Formation energy and density of states near the Fermi level of crystals that contain copper

Calculations with PBEsol in Quantum ESPRESSO give the formation energy and density of states near the Fermi level of the 9 crystals that contain copper listed in the table below. The mean atomic mass in the table is not a result of the calculations. It follows directly from the formula.

| crystal | formation energy (eV/atom) | mean atomic mass (u) | DOS within 0.2 eV of the Fermi level (states/eV per atom) |
|---|---|---|---|
| MgCu3O4 (P3m1) | -0.97 | 34.87 | 0.9 |
| HfCu2P2 (P-3m1) | -0.67 | 73.51 | 0.1 |
| Al4Cu3Pt (P4/mmm) | -0.38 | 61.71 | 0.3 |
| TiAl3Cu (P3m1) | -0.13 | 38.47 | 0.6 |
| Ti4CuAg (P4/mmm) | -0.11 | 60.48 | 0.6 |
| AlCuRu2 (I-4m2) | -0.08 | 73.17 | 1.0 |
| Mn2CoCuSb2 (P-4m2) | 0.01 | 79.31 | 0.3 |
| Al2Cd4CuIr (R3m) | 0.03 | 94.92 | 0.4 |
| Zn2CuAuSi2 (F222) | 0.08 | 74.57 | 0.3 |

- On the whole, the mean atomic mass is higher where the formation energy is higher. This is a tendency, not a strict law.
- Ti4CuAg is an exception: its formation energy is higher than that of HfCu2P2 (-0.11 eV/atom against -0.67 eV/atom), yet its mean atomic mass is lower, 60.48 u against 73.51 u.
- Of all the crystals in the table, Zn2CuAuSi2 has the highest formation energy, 0.08 eV/atom, and MgCu3O4 the lowest, -0.97 eV/atom.